The table lists the distance to the site's neighbours, substitution energy and change in volume per atom of 11 point defects in crystals that contain bismuth, calculated with SevenNet-l3i5 in SevenNet.

```
crystal     crystal structure                      defect  mean distance to neighbours (Å)  substitution energy (eV)  change in volume (%)
YBiO4                I4_1/amd  Ba-doped, cell of 24 atoms                             2.65                       4.6                 7.248
SrBi2O6                 P-31m   S-doped, cell of 27 atoms                             2.53                       1.8                 2.854
Y3BiO3                   C2/m   P-doped, cell of 28 atoms                             2.69                       3.3                 2.731
Bi2SO2                 I4/mmm   N-doped, cell of 25 atoms                             2.27                       3.7                 1.630
SiBi12O20                 I23   N-doped, cell of 33 atoms                             2.22                       4.3                 0.767
Ca4AlBi                  P4mm  Na-doped, cell of 24 atoms                             3.53                       0.6                 0.602
InBi                   P4/nmm  Pb-doped, cell of 32 atoms                             3.40                       0.1                 0.579
YPtBi            half-Heusler  Ag-doped, cell of 24 atoms                             2.99                       1.4                 0.574
TlBi2                  P6/mmm  Ag-doped, cell of 36 atoms                             3.64                       0.6                −0.528
TaBiSN2                 P-6m2  Si-doped, cell of 30 atoms                             1.74                      −3.3                −1.371
Cs2AgBiCl6              Fm-3m  Si-doped, cell of 40 atoms                             2.27                       0.5                −2.706
```

For most crystals, the higher the substitution energy, the larger the change in volume per atom. The trend does not always hold. N-doped SiBi12O20 has a higher substitution energy than S-doped SrBi2O6 (4.3 eV against 1.8 eV), yet its change in volume per atom is smaller: 0.767 % compared with 2.854 %. Ag-doped TlBi2 and Pb-doped InBi also run against the trend. The substitution energy of Ag-doped TlBi2 is higher (0.6 eV against 0.1 eV), but the change in volume per atom of Ag-doped TlBi2, −0.528 %, is smaller than the 0.579 % found for Pb-doped InBi. The mean change in volume per atom is 3.046 % among the 5 crystals that contain oxygen and −0.475 % among the others. The change in volume per atom ranges from −2.706 % for Si-doped Cs2AgBiCl6 to 7.248 % for Ba-doped YBiO4.

The defects are neutral, and their energies are for atoms exchanged with the pure elements.